Density and lattice parameter a in a set of crystals of space group Pm-3

For 7 crystals of space group Pm-3, I calculated density and lattice parameter a with EAM in LAMMPS, and the table collects them. Unlike the other columns, the mean atomic mass follows from the formula alone.

```
crystal  density (g/cm³)  a (Å)  mean atomic mass (u)
CuPtMo6             11.0   5.01                   104
AlPtMo6             10.2   5.06                   100
AgPtMo6             11.2   5.07                   110
TiAlMo6              8.2   5.08                    81
W7Mo                17.3   5.10                   173
TaW7                18.3   5.11                   183
AlPtW6              16.5   5.11                   166
```

Of all entries, TaW7 shows the highest density, 18.3 g/cm³, and TiAlMo6 the lowest, 8.2 g/cm³. Without exception, density and mean atomic mass put the crystals in the same order.